# Calculated net spin moments per atom: crystals that contain manganese

Calculated net spin moments per atom of 20 crystals that contain manganese are given below. Method: RPBE. Program: VASP. Structures: relaxed with PBEsol prior to these calculations. Unlike the other values, the mean atomic mass is not computed. It is derived from the formula.

```json
[
  {"crystal": "LuMnRh2 (Heusler)", "net moment per atom (μB)": 1.104, "mean atomic mass (u)": 109},
  {"crystal": "MnRh2Sn (Heusler)", "net moment per atom (μB)": 1.184, "mean atomic mass (u)": 95},
  {"crystal": "MnFeCoPt (Pmm2)", "net moment per atom (μB)": 0.000, "mean atomic mass (u)": 91},
  {"crystal": "Mn2NiCuSb2 (R3m)", "net moment per atom (μB)": 1.439, "mean atomic mass (u)": 79},
  {"crystal": "Mn2TeSe (C222)", "net moment per atom (μB)": 0.000, "mean atomic mass (u)": 79},
  {"crystal": "Mn3Co2IrGe6 (Cmmm)", "net moment per atom (μB)": 0.452, "mean atomic mass (u)": 76},
  {"crystal": "MnFeCoPd (P4mm)", "net moment per atom (μB)": 0.000, "mean atomic mass (u)": 69},
  {"crystal": "Y2MnCo2Ni (Pmma)", "net moment per atom (μB)": 0.495, "mean atomic mass (u)": 68},
  {"crystal": "YMnCo (Imma)", "net moment per atom (μB)": 0.862, "mean atomic mass (u)": 68},
  {"crystal": "MnCu3 (Pmmm)", "net moment per atom (μB)": 0.930, "mean atomic mass (u)": 61},
  {"crystal": "NbMnP (Pnma)", "net moment per atom (μB)": 0.333, "mean atomic mass (u)": 60},
  {"crystal": "MnCo4Ni3 (P-4m2)", "net moment per atom (μB)": 1.389, "mean atomic mass (u)": 58},
  {"crystal": "MnFe2Co (P4mm)", "net moment per atom (μB)": 1.978, "mean atomic mass (u)": 56},
  {"crystal": "MnInO3 (P6_3/mmc)", "net moment per atom (μB)": 0.773, "mean atomic mass (u)": 44},
  {"crystal": "Rb3MnF6 (I4/mmm)", "net moment per atom (μB)": 0.400, "mean atomic mass (u)": 43},
  {"crystal": "MnAlIn2O6 (P-3m1)", "net moment per atom (μB)": 0.368, "mean atomic mass (u)": 41},
  {"crystal": "MnAlIn2O6 (P-6m2)", "net moment per atom (μB)": 0.368, "mean atomic mass (u)": 41},
  {"crystal": "RbMnF3 (cubic perovskite)", "net moment per atom (μB)": 0.000, "mean atomic mass (u)": 39},
  {"crystal": "Mn2CoO4 (spinel)", "net moment per atom (μB)": 1.000, "mean atomic mass (u)": 33},
  {"crystal": "NaMnPO4 (Pnma)", "net moment per atom (μB)": 0.714, "mean atomic mass (u)": 25}
]
```

For these crystals, mean atomic mass and net spin moment per atom are not related in any evident way. Although MnFeCoPd and YMnCo are nearly equal in mean atomic mass, at 69 u and 68 u, their net spin moment per atom differs clearly, at 0.000 μB and 0.862 μB. The mean net spin moment per atom is 1.108 μB among the 3 crystals that contain nickel and 0.616 μB among the others.